Below are calculated values of lattice parameter b and mean nearest-neighbour distance for 14 crystals of space group P2/m. The calculations used vdW-DF-cx in SIESTA 5.4.2. The mean atomic mass needs no calculation. The formula fixes it.

<table>
<tr><th>crystal</th><th>b (Å)</th><th>mean atomic mass (u)</th><th>mean nearest-neighbour distance (Å)</th></tr>
<tr><td>Pb8SeS7</td><td>4.23</td><td>122.56</td><td>2.981</td></tr>
<tr><td>ZrTiSn2Te8</td><td>3.92</td><td>116.44</td><td>2.868</td></tr>
<tr><td>HfTaSe4</td><td>3.60</td><td>112.55</td><td>2.628</td></tr>
<tr><td>Zr3HfCu2</td><td>4.49</td><td>96.54</td><td>2.804</td></tr>
<tr><td>TiPtTe2S2</td><td>3.51</td><td>93.71</td><td>2.534</td></tr>
<tr><td>TiPtSe4</td><td>3.66</td><td>93.14</td><td>2.560</td></tr>
<tr><td>AlIn5Ni2</td><td>3.26</td><td>89.81</td><td>2.733</td></tr>
<tr><td>Hf5TiN6</td><td>3.17</td><td>85.36</td><td>2.225</td></tr>
<tr><td>PtReS4</td><td>3.32</td><td>84.92</td><td>2.388</td></tr>
<tr><td>PtSnS4</td><td>3.64</td><td>73.67</td><td>2.442</td></tr>
<tr><td>ZrPtS4</td><td>3.61</td><td>69.09</td><td>2.460</td></tr>
<tr><td>Al3In3Ni2</td><td>3.11</td><td>67.85</td><td>2.625</td></tr>
<tr><td>Zr3Hf2Ti3N8</td><td>3.14</td><td>55.39</td><td>2.180</td></tr>
<tr><td>YSc2AlN4</td><td>3.19</td><td>32.73</td><td>2.223</td></tr>
</table>

The largest mean nearest-neighbour distance here is 2.981 Å, for Pb8SeS7. The smallest is 2.180 Å, for Zr3Hf2Ti3N8. A higher mean atomic mass usually goes with a larger mean nearest-neighbour distance here. This is a tendency, not a strict rule.

Compare Hf5TiN6 with Al3In3Ni2. The mean atomic mass of Hf5TiN6 is higher, at 85.36 u versus 67.85 u. Its mean nearest-neighbour distance, at 2.225 Å versus 2.625 Å, is smaller all the same. One more exception comes from TiPtTe2S2 and AlIn5Ni2. Although the mean atomic mass of TiPtTe2S2 is higher at 93.71 u, compared with 89.81 u for AlIn5Ni2, the mean nearest-neighbour distance of TiPtTe2S2 is smaller at 2.534 Å, compared with 2.733 Å for AlIn5Ni2.